### On the defect formation energy and maximum shift of a host atom of phosphorus vacancies

The table that follows gives calculated values of defect formation energy and maximum shift of a host atom for 12 phosphorus vacancies. All calculations were run in UPET 0.3.1 with PET-OMat-S.

```
crystal     crystal structure                                                    defect  defect formation energy (eV)  max. shift of a host atom (Å)
TaNbP2                   Imm2       P vacancy (next to 4 Nb and 2 Ta), cell of 35 atoms                          4.09                           0.05
AlGa3InP5                 R3m                 P vacancy (site 3 of 5), cell of 39 atoms                          3.62                           0.36
Ta2WMoP4                   Cm  P vacancy (next to 1 Mo, 2 Ta and 3 W), cell of 23 atoms                          3.41                           0.09
AlGa3P4                  Amm2       P vacancy (next to 1 Al and 3 Ga), cell of 31 atoms                          3.27                           0.21
AlGa4P5                    Cm                 P vacancy (site 4 of 5), cell of 29 atoms                          3.18                           0.21
Nb4CoP                 P4/mcc                               P vacancy, cell of 23 atoms                          2.87                           0.15
AlInP2                  P-4m2                               P vacancy, cell of 31 atoms                          2.72                           0.44
Al3GaIn2P6                 Cm                 P vacancy (site 4 of 4), cell of 35 atoms                          2.41                           0.41
Ga3Sb2P                  P3m1                               P vacancy, cell of 23 atoms                          2.20                           2.31
In5As2P3                 Imm2                 P vacancy (site 1 of 2), cell of 29 atoms                          2.13                           0.26
In2SbP                   P3m1                               P vacancy, cell of 35 atoms                          1.75                           1.07
GaInP2                    R3m       P vacancy (next to 1 Ga and 3 In), cell of 27 atoms                          1.72                           0.38
```

Where the maximum shift of a host atom is larger, the defect formation energy is usually lower. A comparison of the P vacancy in AlGa3InP5 with the P vacancy in Nb4CoP runs the other way. With 0.36 Å against 0.15 Å, the maximum shift of a host atom of the P vacancy in AlGa3InP5 is larger, while its defect formation energy, 3.62 eV against 2.87 eV, is higher. Within this set, the P vacancy in TaNbP2 shows the highest defect formation energy and the P vacancy in GaInP2 the lowest.